Crystals of space group Fm-3m that contain tungsten: lattice parameter a and density

The lattice parameter a and density given here for 8 crystals of space group Fm-3m that contain tungsten are computed values. They come from PW91 calculations carried out with SIESTA.

| crystal | a (Å) | density (g/cm³) |
|---|---|---|
| WMoO6 | 7.6618 | 5.550 |
| W3Mo | 6.3631 | 16.692 |
| V3W | 6.1025 | 9.840 |
| RbW3 | 6.6852 | 14.161 |
| CuW3 | 6.2594 | 16.659 |
| AlW3 | 6.3290 | 15.157 |
| VW3 | 6.2896 | 16.083 |
| TaW3 | 6.4258 | 18.336 |

Of all crystals listed, WMoO6 has the largest lattice parameter a (7.6618 Å). V3W has the smallest lattice parameter a (6.1025 Å). No clear trend links the lattice parameter a to the density here.